## Exercise: lattice parameter a, effective hole mass and effective electron mass for a set of crystals with the spinel structure

The table below listed the lattice parameter a, effective hole mass and effective electron mass of 8 crystals with the spinel structure, all calculated with LDA in VASP 6.6.1.

```
crystal	a (Å)	hole mass (mₑ)	electron mass (mₑ)
CaCo2S4	9.8932	1.5	0.579
Mg2PbO4	8.6523	1.5	0.132
Sc2ZnO4	8.6212	0.9	0.453
In2CdS4	10.7637	0.9	0.112
Y2CdS4	11.0418	0.5	0.213
Lu2CdS4	10.8651	0.4	0.202
Sc2CdS4	10.5809	0.4	0.226
Y2CdSe4	11.5123	0.3	0.131
```

Of all entries, Y2CdSe4 had the largest lattice parameter a (11.5123 Å) and Sc2ZnO4 the smallest lattice parameter a (8.6212 Å). As a rule, though not without exceptions, the crystals with the larger lattice parameter a were those with the smaller effective hole mass. This did not hold for CaCo2S4 and Sc2ZnO4. Although the lattice parameter a was larger for CaCo2S4 (9.8932 Å) than for Sc2ZnO4 (8.6212 Å), the effective hole mass of CaCo2S4 (1.5 mₑ) was larger than that of Sc2ZnO4 (0.9 mₑ). We split the table into the 5 crystals that contain cadmium and the others. The mean lattice parameter a was 10.9528 Å for the first group and 9.0556 Å for the second.